Calculated Debye temperature, mean nearest-neighbour distance, maximum zone-centre phonon frequency without LO shift and Young's modulus of crystals of space group Fmm2

I ran MACE-MPA-0 calculations in MACE for 19 crystals of space group Fmm2, and the table gives the resulting Debye temperature, mean nearest-neighbour distance, maximum zone-centre phonon frequency without LO shift and Young's modulus.

| crystal | elastic Debye temperature (K) | mean nearest-neighbour distance (Å) | max. phonon at Γ, no LO shift (cm⁻¹) | Young's modulus (GPa) |
|---|---|---|---|---|
| SiSnSe4 | 157 | 2.3887 | 382.39 | 22.19 |
| Ga2Ag2TeSe3 | 174 | 2.5512 | 217.17 | 36.51 |
| Zr3MoSi2 | 432 | 2.6991 | 238.56 | 194.19 |
| V3MoSi2 | 505 | 2.4530 | 321.58 | 214.82 |
| Nb2WMo2 | 363 | 2.7403 | 233.43 | 232.21 |
| Mo10Si3Ge3 | 448 | 2.5251 | 386.96 | 255.35 |
| Ta3Si4Ge2 | 442 | 2.7044 | 308.24 | 264.37 |
| MnCoNi2B2 | 588 | 2.1252 | 499.77 | 270.58 |
| CoNi3B2 | 579 | 2.1221 | 487.45 | 274.06 |
| Ta3MoSi2 | 396 | 2.5760 | 330.63 | 286.67 |
| Fe3NiB2 | 652 | 2.1456 | 495.72 | 322.51 |
| W3SiGe5 | 455 | 2.6520 | 299.31 | 323.77 |
| MnFe2CoB2 | 690 | 2.1242 | 521.12 | 344.22 |
| Ta5V3N8 | 510 | 2.1498 | 538.31 | 346.22 |
| Ti2W2C3N | 548 | 2.1633 | 618.66 | 350.21 |
| ZrHf6TaN8 | 496 | 2.2474 | 592.98 | 379.00 |
| Mo3Si4Ge2 | 641 | 2.6037 | 366.27 | 380.70 |
| W5Si7Ge3 | 553 | 2.6093 | 372.09 | 423.89 |
| W3Si5Ge | 590 | 2.6049 | 394.29 | 464.25 |

On the whole, the Debye temperature follows the Young's modulus: where the Young's modulus is higher, the Debye temperature is usually higher too. This does not hold for Ta3MoSi2 and V3MoSi2. Although the Young's modulus of Ta3MoSi2 is higher (286.67 GPa compared with 214.82 GPa), its Debye temperature is lower (396 K compared with 505 K). Of the crystals listed, 4 contain boron. Their mean Debye temperature is 627 K, while the others have a mean of 447 K.